# Point defects in crystals that contain platinum: calculated distance to the site's neighbours and change in volume per atom

In the table, calculated values of the distance to the site's neighbours and change in volume per atom are given for 12 point defects in crystals that contain platinum. The calculations were performed with the unnamed code at the PBEsol level.

| crystal | crystal structure | defect | mean distance to neighbours (Å) | change in volume (%) |
|---|---|---|---|---|
| Pt2Sn3 | P6_3/mmc | 16.7% Al | 2.947 | -3.88 |
| Ti2PdPt9 | P4/mmm | Ni-doped, cell of 24 atoms | 2.724 | -1.12 |
| La8Pt5Ir | I-4 | 6.25% Hf | 2.743 | -1.06 |
| Ti2Pt2SiGe | P-4m2 | Cu-doped, cell of 48 atoms | 2.491 | -0.58 |
| Al2Pt | antifluorite | Ir-doped, cell of 24 atoms | 2.524 | -0.27 |
| MnNi4Pd2Pt | P4mm | Ir-doped, cell of 32 atoms | 2.598 | -0.23 |
| Fe2Co3Ni2Pt | Pmmm | 12.5% Mn | 2.570 | 0.25 |
| Pt4Si3Ge | Pm | Ag-doped, cell of 32 atoms | 2.711 | 0.65 |
| Cu6PtIr3 | P-6m2 | 14.3% Pb | 2.792 | 0.82 |
| Pt3Sn | Cmmm | Bi-doped, −1.5% biaxial strain in the (110) plane, cell of 32 atoms | 2.874 | 0.95 |
| Al4CuPt3 | R3 | Ag-doped, cell of 32 atoms | 2.662 | 1.03 |
| Al3NiCuPt | R3m | Ge-doped, cell of 24 atoms | 2.741 | 1.20 |

The largest change in volume per atom in the table is found for Ge-doped Al3NiCuPt (1.20 %), and the smallest for Pt2Sn3 with 16.7% Al (-3.88 %). No clear relation between the change in volume per atom and the distance to the site's neighbours is apparent in this table. The mean change in volume per atom is 1.02 % for the 3 crystals that contain copper and -0.59 % for those that do not.